Below you will find 14 crystals that contain silver. Their longitudinal speed of sound, bulk modulus and heat capacity at 300 K were calculated with PET-OMAD-S, and UPET was the program used. Strictly speaking, the mean atomic mass is not a result of these calculations but a value that follows from the formula.

| crystal | structure | mean atomic mass (u) | longitudinal speed of sound (km/s) | bulk modulus (GPa) | isobaric heat capacity at 300 K (J/(K·mol of atoms)) |
|---|---|---|---|---|---|
| AgBiTe2 | R-3m | 143 | 2.973 | 50.36 | 26 |
| AgPd3 | Cu3Au type | 107 | 4.267 | 158.27 | 25 |
| Mg2Ag2BiSb | P-4m2 | 99 | 3.341 | 58.91 | 25 |
| AlAgTe2 | I-42d | 98 | 3.583 | 47.47 | 24 |
| AgBr | rock salt | 94 | 3.044 | 50.72 | 26 |
| Sc3Ag2Ir | P-3m1 | 90 | 4.507 | 112.70 | 24 |
| SrAg2Ge2 | I4/mmm | 90 | 3.948 | 67.49 | 25 |
| MgAgSb | half-Heusler | 85 | 3.632 | 61.86 | 25 |
| GaAgSe2 | I-42d | 84 | 3.674 | 56.79 | 24 |
| AlAg | NiAs type | 67 | 4.724 | 112.19 | 24 |
| LiAlAg2 | Heusler | 62 | 4.250 | 79.55 | 24 |
| LiAg | I4_1/amd | 57 | 3.626 | 51.40 | 25 |
| Al2CuAg | R3m | 56 | 4.525 | 100.63 | 24 |
| Li3Ag | Cu3Au type | 32 | 3.469 | 24.91 | 23 |

A quick scan shows that the longitudinal speed of sound ranges from 2.973 km/s for AgBiTe2 up to 4.724 km/s for AlAg. As a general pattern, the longitudinal speed of sound tends to be higher where the bulk modulus is higher. Some crystals may not follow it. Not every pair follows it. Compare AgBiTe2 and Li3Ag: the bulk modulus of AgBiTe2 is 50.36 GPa, that of Li3Ag is 24.91 GPa, but for the longitudinal speed of sound we find 2.973 km/s for AgBiTe2 and 3.469 km/s for Li3Ag, so the longitudinal speed of sound of AgBiTe2 is lower. Of the crystals listed, 4 contain aluminium. Their mean longitudinal speed of sound is 4.271 km/s, while the others have a mean of 3.648 km/s.